## Computed transverse speed of sound, mean nearest-neighbour distance and Poisson's ratio for crystals that contain phosphorus

For 8 crystals that contain phosphorus, we calculated transverse speed of sound, mean nearest-neighbour distance and Poisson's ratio with PET-OMAD-S in UPET 0.3.1. The results are in the table.

```
crystal    structure  transverse speed of sound (km/s)  mean nearest-neighbour distance (Å)  Poisson's ratio
B2PN            P3m1                               7.1                               1.6842             0.20
Al2PN          P-4m2                               4.9                               2.0587             0.27
VP         NiAs type                               4.8                               2.3695             0.21
BeSnP2         I-42d                               3.3                               2.2597             0.26
AlIn2P3        I-4m2                               2.9                               2.4611             0.29
AlGaSbP        I-4m2                               2.8                               2.4605             0.28
SrP            P-62m                               2.8                               2.6659             0.25
AlIn4AsP4        R3m                               2.6                               2.5001             0.30
```

In mean nearest-neighbour distance, B2PN sits at the bottom with 1.6842 Å. SrP sits at the top with 2.6659 Å. The transverse speed of sound and the mean nearest-neighbour distance mostly run against each other: a higher transverse speed of sound usually means a smaller mean nearest-neighbour distance. Compare VP and BeSnP2. VP has a higher transverse speed of sound (4.8 km/s, against 3.3 km/s for BeSnP2), but a larger mean nearest-neighbour distance (2.3695 Å, against 2.2597 Å).